The table lists the distance to the site's neighbours and gap between filled and empty levels of 8 point defects in crystals that contain rubidium, calculated with PBEsol in VASP.

| crystal | crystal structure | defect | mean distance to neighbours (Å) | gap between filled and empty levels (eV) |
|---|---|---|---|---|
| Rb2KAu3Sb2 | R-3m | Sr-doped, cell of 32 atoms | 3.9779 | 0.0 |
| Cs3RbBr4 | Im-3m | I-doped, cell of 32 atoms | 3.7369 | 4.1 |
| RbCuO | I4/mmm | Ag-doped, cell of 36 atoms | 2.0473 | 1.1 |
| RbAu3Se2 | P-3m1 | 16.7% Sb | 2.6196 | 0.0 |
| RbF | rock salt | Cl-doped, cell of 32 atoms | 3.0293 | 5.4 |
| CsRbLiInCl6 | F-43m | Ge-doped, cell of 40 atoms | 2.4579 | 0.1 |
| Rb2SI3Br3 | R3m | 12.5% Sr | 3.6414 | 0.0 |
| CsRbInAgBr6 | F-43m | Mg-doped, cell of 40 atoms | 2.6552 | 0.0 |

In this table, the gap between filled and empty levels and the distance to the site's neighbours are not related in any clear way.